### Calculated maximum gap near the Fermi level and distance to the site's neighbours of point defects in crystals that contain carbon

This table holds calculated maximum gap near the Fermi level and distance to the site's neighbours of 11 point defects in crystals that contain carbon. Method: r2SCAN, program: unnamed code.

| crystal | crystal structure | defect | max. gap near the Fermi level (eV) | mean distance to neighbours (Å) |
|---|---|---|---|---|
| RbCOF3 | P2_1/c | Cs-doped, cell of 48 atoms | 7.1 | 3.285 |
| CuBC4N4 | P-43m | Pb-doped, cell of 40 atoms | 1.7 | 2.564 |
| Na2MgC2O6 | R-3 | Cl-doped, cell of 44 atoms | 2.4 | 2.423 |
| ThCN | C2/m | Zr-doped, cell of 24 atoms | 1.6 | 2.216 |
| SnC | P6_3mc | 16.7% Ga | 0.8 | 2.104 |
| Al6C3N2 | R-3m | Zn-doped, cell of 44 atoms | 0.5 | 2.093 |
| C | – | 3.12% Li, sheet | 0.4 | 2.068 |
| Ge3C5 | P-43m | As-doped, cell of 64 atoms | 1.3 | 1.943 |
| SrB2C2 | I4/mcm | Ge-doped, cell of 40 atoms | 0.6 | 1.820 |
| SiC | C2/m | B-doped, cell of 72 atoms | 0.4 | 1.762 |
| CuCSN | R3m | Ge-doped, cell of 52 atoms | 1.6 | 1.673 |

A larger distance to the site's neighbours is mostly found in crystals whose maximum gap near the Fermi level is larger. The trend fails for Ge-doped CuCSN against Zn-doped Al6C3N2. Maximum gap near the Fermi level: 1.6 eV and 0.5 eV. Distance to the site's neighbours: 1.673 Å and 2.093 Å. So Ge-doped CuCSN has the larger maximum gap near the Fermi level, yet its distance to the site's neighbours is smaller.